## Calculated band gap, effective electron mass and effective hole mass of crystals that contain bromine

Below are 7 crystals that contain bromine with their band gap, effective electron mass and effective hole mass. The values come from calculations with SCAN, run in VASP. The structures were relaxed with PBE before these calculations. The mean atomic mass is fixed by the formula. It is not an output of the calculations.

| crystal | mean atomic mass (u) | band gap (eV) | electron mass (mₑ) | hole mass (mₑ) |
|---|---|---|---|---|
| K3BrCl2 (P-3m1) | 44.7 | 5.2 | 0.39 | 1.436 |
| Ag2SeBr6 (Fm-3m) | 86.0 | 1.4 | 0.31 | 1.064 |
| PbBrF (P4/nmm) | 102.0 | 2.9 | 0.46 | 1.281 |
| Cs2SnPbBr3Cl3 (Pm) | 93.8 | 1.7 | 0.23 | 0.217 |
| Cs2Sn2Br3Cl3 (Amm2) | 84.9 | 1.3 | 0.21 | 0.177 |
| Cs2Pb2I3Br3 (Pmmm) | 130.1 | 1.6 | 0.19 | 0.171 |
| Cs2Pb2Br3Cl3 (Amm2) | 102.6 | 2.3 | 0.26 | 0.284 |

The effective hole mass ranges from 0.171 mₑ for Cs2Pb2I3Br3 to 1.436 mₑ for K3BrCl2. Most pairs of crystals follow one pattern. The one with the larger effective hole mass also has the larger effective electron mass. Not every pair fits. For K3BrCl2 the effective hole mass is 1.436 mₑ, for PbBrF it is 1.281 mₑ, so K3BrCl2 has the larger effective hole mass. Its effective electron mass, 0.39 mₑ, is still smaller than that of PbBrF, 0.46 mₑ. Averaged over the 4 crystals that contain caesium, the effective hole mass is 0.212 mₑ. For the others it is 1.260 mₑ.